# Maximum shift of a host atom and maximum gap near the Fermi level of lithium interstitials from calculation

The maximum shift of a host atom and maximum gap near the Fermi level shown in the table for 8 lithium interstitials are not measured but computed, using PBEsol as implemented in VASP.

```
crystal    crystal structure                                                                    defect  max. shift of a host atom (Å)  max. gap near the Fermi level (eV)
AlGaO3                   R3c                                         Li interstitial, cell of 41 atoms                          0.290                                 3.8
SiO2                P4_2/mnm                                         Li interstitial, cell of 25 atoms                          0.177                                 5.4
ZnAl2O4               spinel                                         Li interstitial, cell of 29 atoms                          0.307                                 3.9
ScAl2InN4               P3m1                                         Li interstitial, cell of 33 atoms                          0.105                                 1.7
YSc3InN5                  Cm                                         Li interstitial, cell of 31 atoms                          0.312                                 0.7
Ti3N2O3                 Cmcm                                         Li interstitial, cell of 49 atoms                          0.156                                 1.6
Mg4ZnO5                 R-3m                                         Li interstitial, cell of 41 atoms                          0.265                                 3.2
SiC                    I-4m2  Li interstitial, +1% biaxial strain in the (001) plane, cell of 33 atoms                          0.088                                 1.0
```

The two ends of the table in maximum shift of a host atom are the Li interstitial in YSc3InN5, with 0.312 Å, and the Li interstitial in SiC, with 0.088 Å, the former having the largest maximum shift of a host atom and the latter the smallest maximum shift of a host atom. The maximum gap near the Fermi level does not appear to follow the maximum shift of a host atom in any clear way for these crystals. A close similarity in maximum shift of a host atom does not guarantee one in maximum gap near the Fermi level. The Li interstitial in ZnAl2O4 (0.307 Å) and the Li interstitial in YSc3InN5 (0.312 Å) are a case in point, with a maximum gap near the Fermi level of 3.9 eV and 0.7 eV.